### Crystals of space group I4mm: calculated mean nearest-neighbour distance, formation energy and maximum zone-centre phonon frequency without LO shift

For 17 crystals of space group I4mm, the mean nearest-neighbour distance, formation energy and maximum zone-centre phonon frequency without LO shift were calculated with UPET at the PET-MAD-S 1.6 level. The results are given in the table.

```
crystal,mean nearest-neighbour distance (Å),formation energy (eV/atom),"max. phonon at Γ, no LO shift (cm⁻¹)"
Sc4Al2InN7,2.10,-1.569,793.3
Ti2VC2N,2.11,-1.209,654.9
YSc2Ga2N5,2.11,-1.251,677.0
TiTaNbC3,2.18,-0.860,655.4
LaAl3Cu,2.60,-0.508,305.2
SrCdSi3,2.70,-0.058,337.9
Cu2AgAuSn2,2.70,0.028,177.7
LaAl3Hg,2.75,-0.457,335.6
Ta2W2Mo,2.76,-0.101,213.0
AlWBi,2.77,0.547,306.0
LaIrPb3,2.79,-0.277,178.9
K2SnI4BrCl,2.97,-1.280,275.1
GeSn4Te4Se,2.98,-0.235,141.8
CdSn4Te4Se,3.03,-0.325,134.0
Sn4PbTe4Se,3.07,-0.341,127.0
Sn2Pb3Te3Se2,3.08,-0.458,138.1
La4BiSb,3.32,-0.994,117.2
```

Of all entries, Sc4Al2InN7 has the highest maximum zone-centre phonon frequency without LO shift and La4BiSb the lowest, with 793.3 cm⁻¹ and 117.2 cm⁻¹ respectively. Crystals with a larger mean nearest-neighbour distance tend to have a lower maximum zone-centre phonon frequency without LO shift. A departure from this tendency is seen for AlWBi and Cu2AgAuSn2. Although the mean nearest-neighbour distance of AlWBi (2.77 Å) is larger than that of Cu2AgAuSn2 (2.70 Å), its maximum zone-centre phonon frequency without LO shift is higher, at 306.0 cm⁻¹ against 177.7 cm⁻¹. A mean maximum zone-centre phonon frequency without LO shift of 708.4 cm⁻¹ is obtained for the 3 crystals that contain nitrogen, compared with 245.9 cm⁻¹ for the rest.